### Density of states near the Fermi level and volume per atom of selected crystals that contain tin

The density of states near the Fermi level and volume per atom of 8 crystals that contain tin were calculated with PBEsol, using VASP, and are collected in the table.

```
crystal               DOS within 0.2 eV of the Fermi level (states/eV per atom)  volume per atom (Å³)
SiSn3Pb6 (R3m)                                                            0.243                36.872
Cd2SnTeSe2 (Imm2)                                                         0.224                25.122
CsLaSn2S6 (P4/mmm)                                                        0.173                24.770
Au3Pd3Sn2 (Pmm2)                                                          0.404                16.937
CuAgPdSn (F-43m)                                                          0.321                15.898
NiSnC (half-Heusler)                                                      0.420                13.896
Y2PtSnO6 (R-3)                                                            0.548                13.640
CuSnO2 (P2_1/m)                                                           0.436                12.971
```

There is a general tendency for the density of states near the Fermi level to decrease as the volume per atom increases. The tendency does not hold for SiSn3Pb6 and CsLaSn2S6. Although SiSn3Pb6 has the larger volume per atom of the two (36.872 Å³, 24.770 Å³), its density of states near the Fermi level of 0.243 states/eV per atom is higher than the 0.173 states/eV per atom of CsLaSn2S6. The extremes of density of states near the Fermi level are Y2PtSnO6 with 0.548 states/eV per atom and CsLaSn2S6 with 0.173 states/eV per atom.